Using PET-OMat-S in UPET 0.3.1, we calculate the Debye temperature and shear modulus for each of 11 crystals of four elements. The table shows the values.

```
crystal       structure  elastic Debye temperature (K)  shear modulus (GPa)
Cu2GeSe2S        Cmc2_1                          275.5                 26.7
GaIn5As2P4           P1                          283.3                 31.2
Al3Ga3In2As8         C2                          304.9                 33.7
AlGa3InP5           R3m                          398.2                 43.5
AlGaBAs3           P3m1                          384.5                 45.6
AlInB2N4             Pm                          642.1                 77.5
Zr3TiSi4Ge4        C222                          474.3                 80.8
FeCoNiPd           Pmmm                          427.2                 82.9
Y2ScIn5N8            Pm                          495.7                 89.3
V2Mo2Si7Ge           Cm                          673.8                137.7
BeAl2SiN4         I-42m                         1032.9                141.4
```

The Debye temperature tends to rise with the shear modulus: where the shear modulus is higher, the Debye temperature is mostly higher too. The tendency does not hold for FeCoNiPd and AlInB2N4. Although FeCoNiPd has the higher shear modulus of the two, 82.9 GPa against 77.5 GPa, its Debye temperature of 427.2 K is lower than the 642.1 K of AlInB2N4. BeAl2SiN4 has the highest shear modulus in the table, 141.4 GPa, and Cu2GeSe2S has the lowest shear modulus, 26.7 GPa. Among the crystals that contain silicon, 3 in all, the mean shear modulus is 120.0 GPa. For the rest it is 53.8 GPa.